Notes on crystals that contain iridium: density and volume per atom

We look at 10 crystals that contain iridium in this table. The density and volume per atom were calculated with PBE, using GPAW. No calculation is behind the mean atomic mass. You can read it off the formula.

| crystal | structure | density (g/cm³) | volume per atom (Å³) | mean atomic mass (u) |
|---|---|---|---|---|
| AgIr3 | Cu3Au type | 18.795 | 15.1 | 171.13 |
| TaAgIr2 | Heusler | 17.503 | 16.0 | 168.31 |
| Ir3Mo | Cu3Au type | 19.089 | 14.6 | 168.15 |
| NiAgIr2 | P4mm | 15.913 | 14.4 | 137.75 |
| AlIr | CsCl type | 13.242 | 13.7 | 109.60 |
| NiIrMo6 | Pm-3 | 11.392 | 15.1 | 103.33 |
| Ni2RhIrMo12 | Fm-3 | 10.795 | 15.0 | 97.74 |
| Ni2Pt2IrSi4 | P3m1 | 9.888 | 15.2 | 90.23 |
| LiZn2Ir | Heusler | 9.948 | 13.8 | 82.48 |
| Sr2VIrO6 | I4/m | 7.096 | 12.0 | 51.44 |

Of all crystals here, Ir3Mo has the highest density: 19.089 g/cm³. Sr2VIrO6 has the lowest density: 7.096 g/cm³. Crystals with a higher density tend to have a higher mean atomic mass as well. Take Ir3Mo and AgIr3. The density of Ir3Mo is higher, 19.089 g/cm³ against 18.795 g/cm³. But its mean atomic mass is lower, 168.15 u against 171.13 u.